The table lists the gap between filled and empty levels, maximum shift of a host atom and outward shift of the neighbours of 11 point defects in crystals that contain sulfur. We calculate all values with PBE+D3(BJ) in GPAW.

| crystal | crystal structure | defect | gap between filled and empty levels (eV) | max. shift of a host atom (Å) | mean outward shift of neighbours (Å) |
|---|---|---|---|---|---|
| HfSnS4 | P3m1 | Sn vacancy, cell of 23 atoms | 0.7 | 1.0 | -0.022 |
| ZrHfTi2S8 | P3m1 | Ti vacancy (site 2 of 2), cell of 35 atoms | 0.3 | 0.9 | -0.194 |
| Ga2SeS | P3m1 | Ga-on-Se antisite (site 4 of 4), cell of 48 atoms | 0.0 | 0.7 | 0.277 |
| MoSeS | P-6m2 | Se-on-Mo antisite (next to 6 Se), cell of 24 atoms | 0.0 | 0.5 | 0.187 |
| W2Mo2TeS7 | P3m1 | W vacancy (site 1 of 2), cell of 35 atoms | 0.4 | 0.3 | 0.001 |
| Ga2In2SeS3 | P3m1 | Ga-on-In antisite (next to 1 In and 3 Se), +1.5% biaxial strain in the (0001) plane, cell of 32 atoms | 0.6 | 0.2 | -0.130 |
| Mo4Se7S | P3m1 | Mo vacancy (site 1 of 4), cell of 35 atoms | 0.0 | 0.2 | 0.031 |
| W2SeS3 | P3m1 | W vacancy (next to 6 S), cell of 23 atoms | 0.0 | 0.1 | 0.014 |
| SeS2 | C2 | S-on-Se antisite, cell of 24 atoms | 1.3 | 0.1 | -0.077 |
| WS2 | P6_3/mmc | W vacancy, cell of 23 atoms | 0.0 | 0.1 | -0.001 |
| Ga4Se3S | P3m1 | S-on-Se antisite (site 2 of 3), +2% biaxial strain in the (0001) plane, cell of 32 atoms | 0.5 | 0.0 | -0.036 |

The Ga-on-Se antisite in Ga2SeS has the largest outward shift of the neighbours in the table (0.277 Å), and the Ti vacancy in ZrHfTi2S8 has the smallest outward shift of the neighbours (-0.194 Å). The outward shift of the neighbours and the gap between filled and empty levels mostly move in opposite directions: a larger outward shift of the neighbours usually comes with a smaller gap between filled and empty levels. The trend breaks for the Sn vacancy in HfSnS4 and the Ti vacancy in ZrHfTi2S8. Although the outward shift of the neighbours of the Sn vacancy in HfSnS4 is larger (-0.022 Å, compared with -0.194 Å for the Ti vacancy in ZrHfTi2S8), the gap between filled and empty levels of the Sn vacancy in HfSnS4 is larger (0.7 eV, compared with 0.3 eV).